Calculations with MACE-MPA-0 in MACE 0.3.16 give the Young's modulus, minimum optical phonon frequency and bulk modulus of the 15 crystals of space group Cm shown in the table.

| crystal | Young's modulus (GPa) | min. optical phonon at Γ (cm⁻¹) | bulk modulus (GPa) |
|---|---|---|---|
| FeCo3B4 | 328.07 | 121.10 | 245.9 |
| Co5NiPd | 248.32 | 116.04 | 193.1 |
| VW2Si5Ge | 380.61 | 115.54 | 237.2 |
| Zr2Hf4C3N3 | 437.68 | 91.59 | 269.1 |
| Ni3Sn2Sb2 | 113.11 | 84.81 | 95.7 |
| Al3InCd2O8 | 127.43 | 74.08 | 157.6 |
| La3Al2Ga2Cl | 93.46 | 73.56 | 55.7 |
| V5P4Br4 | 45.75 | 70.82 | 27.4 |
| Ge7C | 85.61 | 68.87 | 70.9 |
| Ti7NiSi8 | 166.73 | 62.96 | 139.1 |
| GeSnO3 | 67.74 | 57.85 | 43.3 |
| Ga7InAs3P5 | 100.84 | 55.72 | 75.1 |
| In4SbAsP2 | 55.93 | 44.86 | 53.7 |
| MgZn5Te6 | 49.79 | 40.70 | 44.4 |
| TaSi5SnC5 | 165.95 | 35.62 | 158.4 |

In most cases the bulk modulus is higher where the Young's modulus is higher. The tendency does not hold for VW2Si5Ge and FeCo3B4: the Young's modulus of VW2Si5Ge is higher (380.61 GPa against 328.07 GPa), while its bulk modulus is lower (237.2 GPa against 245.9 GPa). The 3 crystals that contain phosphorus have a mean Young's modulus of 67.51 GPa, the others one of 188.71 GPa. V5P4Br4 has the lowest Young's modulus (45.75 GPa), and Zr2Hf4C3N3 the highest (437.68 GPa). The calculations do not establish whether all of these crystals can be made, and some of them exist only on paper.